Screening of crystals that contain zinc: density, mean nearest-neighbour distance and formation energy

The table below lists the density, mean nearest-neighbour distance and formation energy of 10 crystals that contain zinc, calculated with PBEsol in GPAW 26.7.0. It should be added that the mean atomic mass follows from the formula alone and is not an outcome of the calculations.

| crystal | structure | mean atomic mass (u) | density (g/cm³) | mean nearest-neighbour distance (Å) | formation energy (eV/atom) |
|---|---|---|---|---|---|
| ScZnTlC2 | P-4m2 | 67.7 | 6.987 | 2.265 | 0.704 |
| ZnBe | R-3m | 37.2 | 5.654 | 2.377 | 0.102 |
| ZnCdSn2Sb4 | I-4 | 112.8 | 5.790 | 2.695 | −0.006 |
| Zn2Sn2As3P | C2 | 78.0 | 5.334 | 2.436 | −0.159 |
| Zn4Ag2AuPt | Pmmm | 108.7 | 12.076 | 2.684 | −0.222 |
| Y3Zn2Ag | P-3m1 | 84.2 | 6.307 | 3.027 | −0.350 |
| MgZnSe2 | Imma | 61.9 | 5.328 | 2.655 | −0.817 |
| Mg2Zn2SeS3 | Amm2 | 44.3 | 3.400 | 2.378 | −1.056 |
| ZnCo5O8 | F-43m | 34.9 | 6.254 | 1.908 | −1.149 |
| ZnIn2O4 | spinel | 51.3 | 6.726 | 2.065 | −1.572 |

With a mean nearest-neighbour distance of 3.027 Å, Y3Zn2Ag stands at the top of the set. ZnCo5O8 stands at the bottom, with 1.908 Å. A positive relation between mean atomic mass and mean nearest-neighbour distance is apparent. Crystals whose mean atomic mass is higher generally have a larger mean nearest-neighbour distance, though not in every case. One departure from the trend concerns ScZnTlC2 and Mg2Zn2SeS3. With 67.7 u against 44.3 u, ScZnTlC2 has the higher mean atomic mass, but its mean nearest-neighbour distance (2.265 Å) is smaller than that of Mg2Zn2SeS3 (2.378 Å).